The following table summarizes the density of states near the Fermi level and outward shift of the neighbours of 10 point defects in crystals that contain copper, as calculated with the unnamed code at the r2SCAN level.

| crystal | crystal structure | defect | DOS within 0.4 eV of the Fermi level (states/eV per atom) | mean outward shift of neighbours (Å) |
|---|---|---|---|---|
| AlCu | C2/m | Cu-on-Al antisite (next to 5 Al and 6 Cu), cell of 30 atoms | 0.204 | -0.03 |
| ScInCu | P6_3/mmc | In vacancy, cell of 35 atoms | 0.598 | -0.02 |
| CuPd2Sn | P4/mmm | Sn-on-Pd antisite, cell of 32 atoms | 0.415 | 0.04 |
| Cu8Ag3AuSn4 | Cm | Ag-on-Cu antisite (site 6 of 6), cell of 32 atoms | 0.273 | 0.05 |
| Al6Cu5Ir | Pmmm | Cu vacancy (next to 8 Al, 5 Cu and 1 Ir), cell of 23 atoms | 0.231 | -0.04 |
| Sc3AlCu2 | P4/mmm | Sc vacancy (8-fold site), cell of 23 atoms | 0.638 | 0.05 |
| BaCuAs | P6_3/mmc | As-on-Cu antisite, cell of 24 atoms | 0.162 | 0.24 |
| CuSn | NiAs type | Cu vacancy, cell of 31 atoms | 0.298 | -0.06 |
| Al4CuPt | R-3m | Pt-on-Al antisite (10-fold site), cell of 24 atoms | 0.341 | -0.02 |
| ThCu2H2 | P6/mmm | Cu vacancy, cell of 29 atoms | 0.416 | 0.29 |

When the density of states near the Fermi level is compared with the outward shift of the neighbours, no clear pattern emerges. Among the crystals considered, the Cu vacancy in ThCu2H2 has the largest outward shift of the neighbours, at 0.29 Å, while the smallest outward shift of the neighbours, -0.06 Å, is obtained for the Cu vacancy in CuSn.